**The minimum direct gap, electron affinity and ionisation energy of films with (100) faces**

Here we turn to 13 films with (100) faces, whose minimum direct gap, electron affinity and ionisation energy were calculated with LDA. All calculations were made in Quantum ESPRESSO, and the table below sets out the results. The geometry of each crystal comes from an earlier relaxation with PBEsol, which is a different method from the one used here.

```
crystal         crystal structure                    film  minimum direct gap (eV)  electron affinity (eV)  ionisation energy (eV)
Sr2Li2TeC(100)             Pmn2_1                   8.2 Å                      0.3                   2.452                   2.708
Al2O3(100)                   C2/m                  22.9 Å                      4.6                   2.806                   7.112
HfO2(100)                  rutile                   9.6 Å                      4.3                   3.845                   8.005
SiGeSn(100)                  C2/m         6.2 Å, H-capped                      1.0                   3.887                   4.829
Ba2ZrS4(100)               I4/mmm                  12.3 Å                      1.0                   3.953                   4.730
ZrO2(100)                       –   8 Å, O at the surface                      3.5                   4.141                   7.644
Nb2O5(100)                   C2/m                   6.4 Å                      2.9                   4.171                   6.130
SiO2(100)                  rutile                  18.9 Å                      4.5                   4.298                   8.797
GaInSe2(100)               Pmn2_1                   9.9 Å                      0.9                   4.866                   5.721
IrSbTe(100)                Pca2_1                  12.8 Å                      0.4                   4.877                   5.033
Hf5S2O8(100)                    –  12 Å, S at the surface                      1.4                   5.297                   6.678
GaInO3(100)                  C2/m                  12.7 Å                      1.8                   5.301                   7.061
Al5As3P2(100)               I-4m2                   5.9 Å                      0.5                   5.361                   5.601
```

Crystals with a larger minimum direct gap tend to have a higher ionisation energy as well, though the rule is not without exceptions. Ba2ZrS4(100) is an exception: its minimum direct gap is larger than that of Al5As3P2(100) (1.0 eV against 0.5 eV), yet its ionisation energy is lower, 4.730 eV against 5.601 eV.

The 7 crystals that contain oxygen have a mean ionisation energy of 7.347 eV, the others one of 4.770 eV. Of all the crystals in the table, SiO2(100) has the highest ionisation energy, 8.797 eV, and Sr2Li2TeC(100) the lowest, 2.708 eV.